### Results for crystals that contain tantalum: density of states near the Fermi level and basal-plane phonon-limited resistivity at 300 K

For 15 crystals that contain tantalum, the table shows the density of states near the Fermi level and basal-plane phonon-limited resistivity at 300 K. These were obtained from r2SCAN calculations in the unnamed code.

```
crystal	DOS within 0.2 eV of the Fermi level (states/eV per atom)	basal-plane phonon-limited resistivity at 300 K (μΩ cm)
TaNb2Mo3 (P4/mmm)	0.598	4.6
TaN (P-62m)	0.085	11.0
BaNaTa2O6 (P4/mmm)	0.170	14.6
TiTaAlC (P-6m2)	0.337	17.3
Ta3C2 (R-3m)	0.268	18.9
TiTa2C3 (P-3m1)	0.306	19.3
TiTa2N (P4/nmm)	0.553	21.5
TaAl6Cu (P4/mmm)	0.498	23.3
HfTaAlC (P-6m2)	0.319	25.4
TaNbCN (P-6m2)	0.490	25.9
TaAl2W5 (P-4m2)	0.299	27.1
TiTaCN (P3m1)	0.247	34.9
TiTaVN3 (P-6)	0.241	41.8
ZrTaVN3 (P-6)	0.355	62.0
TaNiGe (P6_3mc)	0.431	134.2
```

No clear link between the basal-plane phonon-limited resistivity at 300 K and the density of states near the Fermi level can be seen here. At the top of the range in density of states near the Fermi level stands TaNb2Mo3, with 0.598 states/eV per atom. At the bottom stands TaN, with 0.085 states/eV per atom.